Crystals that contain cobalt: volume per atom, density and net spin moment per atom

The following table contains volume per atom, density and net spin moment per atom for 9 crystals that contain cobalt. The values were calculated with VASP 6.6.1 at the PBE level.

```json
[
  {"crystal": "LiCo6Bi4 (P-6m2)", "volume per atom (Å³)": 17.8, "density (g/cm³)": 10.167, "net moment per atom (μB)": 0.40},
  {"crystal": "Co3Pd2 (R-3m)", "volume per atom (Å³)": 12.9, "density (g/cm³)": 10.028, "net moment per atom (μB)": 1.21},
  {"crystal": "MnCo2RuGe2 (P-3m1)", "volume per atom (Å³)": 12.7, "density (g/cm³)": 9.164, "net moment per atom (μB)": 0.85},
  {"crystal": "Ti2TaCo8W (R3m)", "volume per atom (Å³)": 12.3, "density (g/cm³)": 10.528, "net moment per atom (μB)": 0.18},
  {"crystal": "Na2CoSnO4 (C2/m)", "volume per atom (Å³)": 11.8, "density (g/cm³)": 5.058, "net moment per atom (μB)": 0.38},
  {"crystal": "FeCo2SnB (P4/mmm)", "volume per atom (Å³)": 11.7, "density (g/cm³)": 8.633, "net moment per atom (μB)": 0.28},
  {"crystal": "MnCoNi (P3m1)", "volume per atom (Å³)": 11.3, "density (g/cm³)": 8.476, "net moment per atom (μB)": 1.34},
  {"crystal": "Co3Ni3Cu2 (R-3m)", "volume per atom (Å³)": 11.2, "density (g/cm³)": 8.858, "net moment per atom (μB)": 0.83},
  {"crystal": "CoNi2Cu (Cmmm)", "volume per atom (Å³)": 11.1, "density (g/cm³)": 8.935, "net moment per atom (μB)": 0.68}
]
```

The net spin moment per atom ranges from 0.18 μB for Ti2TaCo8W to 1.34 μB for MnCoNi. No systematic connection is found between the density and the net spin moment per atom of the crystals listed.

For the 3 crystals that contain nickel, the net spin moment per atom averages 0.95 μB, whereas the remaining crystals average 0.55 μB. A close match in the density is found between LiCo6Bi4 and Co3Pd2 (10.167 g/cm³ and 10.028 g/cm³). Their net spin moments per atom, 0.40 μB and 1.21 μB, are clearly apart. Measured volumes are usually slightly smaller than those from PBE, and the calculated densities are thus slightly too low.